**Crystals of two elements: calculated minimum direct gaps**

We report the minimum direct gaps of 14 crystals of two elements, calculated at the DD-r2SCANH level with VASP. The geometries used here come from earlier relaxations with HSE06+D3. We list the mean atomic mass for reference. It follows from the formula.

| crystal | structure | mean atomic mass (u) | minimum direct gap (eV) |
|---|---|---|---|
| CO2 | Pbcn | 15 | 12.04 |
| CO2 | Pa-3 | 15 | 12.23 |
| CO2 | Pnma | 15 | 12.11 |
| CS2 | rutile | 25 | 5.78 |
| Se2C | Pnma | 57 | 4.59 |
| Se2C | Pa-3 | 57 | 4.94 |
| Se2C | rutile | 57 | 4.61 |
| Se2C | P4_2/mnm | 57 | 4.61 |
| MoSe2 | P6_3/mmc | 85 | 1.96 |
| Te2C | Pnma | 89 | 2.25 |
| Te2C | rutile | 89 | 2.51 |
| SnSe2 | CdI2 type | 92 | 2.11 |
| HgS | P3_221 | 116 | 2.77 |
| HgI | I4/mmm | 164 | 2.88 |

CO2 (Pa-3) shows the largest minimum direct gap in the table, at 12.23 eV, while MoSe2 shows the smallest, at 1.96 eV. As a general tendency, the mean atomic mass is lower in crystals whose minimum direct gap is larger. Compare HgI and MoSe2: the minimum direct gap is larger for HgI (2.88 eV against 1.96 eV), while the mean atomic mass of HgI is higher (164 u against 85 u).